**Calculated densities of crystals of space group P3m1**

For 10 crystals of space group P3m1 I have computed the densities with SevenNet-0, using SevenNet 0.13.0. The results are collected in the table below. Note that only the mean atomic mass is not calculated here: it is determined by the formula.

```
crystal    density (g/cm³)  mean atomic mass (u)
CaAlCuSb2            4.718                    75
Ga2BiAs              6.226                   106
Hf3SnO8              3.576                    65
Si3Ge5               4.166                    56
MgGeN2               4.191                    31
SiGe2Pb              5.706                    95
Zn3CdSe4             5.154                    78
MgZnGeO3             4.272                    35
TiSi5C6              3.317                    22
MgBeO2               2.825                    16
```

By and large, density and mean atomic mass move in the same direction in this table. A counterexample: MgGeN2 (density 4.191 g/cm³, mean atomic mass 31 u) and Hf3SnO8 (density 3.576 g/cm³, mean atomic mass 65 u). The density of MgGeN2 is higher, yet its mean atomic mass is lower. Despite its heavier atoms, Hf3SnO8 is less dense than MgGeN2. The reason is the volume per atom, 30.3 Å³ for Hf3SnO8 and 12.4 Å³ for MgGeN2.